## Table of transverse speed of sound and elastic constant C11 for crystals that contain boron

The table lists the transverse speed of sound and elastic constant C11 of 13 crystals that contain boron, calculated with PET-MAD-S 1.6 in UPET.

```
crystal           transverse speed of sound (km/s)  C11 (GPa)
AlBSbP (P3m1)                                  3.7        171
GaBAsP (P3m1)                                  3.9        176
AlB3AsP3 (P3m1)                                5.3        243
LuB2C2 (P4/mbm)                                3.7        433
ScBSe3 (R-3c)                                  2.7        125
B2PN (R3m)                                     7.2        389
InBSbP (P3m1)                                  2.8        141
BSi2As (I-42d)                                 4.6        181
MoB2 (P6_3/mmc)                                5.3        502
ZrBN2Cl (I-4m2)                                2.9        172
SnPbB12 (P4/mmm)                               3.9        389
AlInB2P4 (R3m)                                 3.9        160
LaB2C2 (P4/mbm)                                4.2        339
```

Where the elastic constant C11 is higher, the transverse speed of sound is mostly higher as well. LuB2C2 is an exception: its elastic constant C11 is higher than that of BSi2As (433 GPa against 181 GPa), yet its transverse speed of sound is lower (3.7 km/s against 4.6 km/s). The transverse speed of sound is highest for B2PN and lowest for ScBSe3, at 7.2 km/s and 2.7 km/s.